## Properties of films with (001) faces: mean nearest-neighbour distance and work function

The table below lists the mean nearest-neighbour distance and work function of 10 films with (001) faces, calculated with r2SCAN in VASP.

```
crystal     crystal structure    film  mean nearest-neighbour distance (Å)  work function (eV)
In(001)                 I-43d   3.9 Å                               3.0010                4.41
Sn(001)              I4_1/amd   8.7 Å                               2.9805                4.07
CaAg(001)                Cmcm   9.1 Å                               2.9598                3.12
TiAl2(001)           I4_1/amd  18.1 Å                               2.7244                4.34
In3Ru(001)           P4_2/mnm  10.9 Å                               2.6766                4.36
TiGe2(001)               Fddd  13.1 Å                               2.6140                4.18
Pd(001)                 Fd-3m   4.8 Å                               2.5890                4.88
CuAg(001)                C2/m   8.6 Å                               2.5706                4.41
NbC(001)            rock salt   8.9 Å                               2.1389                3.55
CsO2(001)              I4/mmm  14.3 Å                               1.8670                4.31
```

Knowing the mean nearest-neighbour distance of a crystal in this table gives little indication of its work function. A similar mean nearest-neighbour distance, 3.0010 Å for In(001) and 2.9598 Å for CaAg(001), does not imply a similar work function here, since the values are 4.41 eV and 3.12 eV.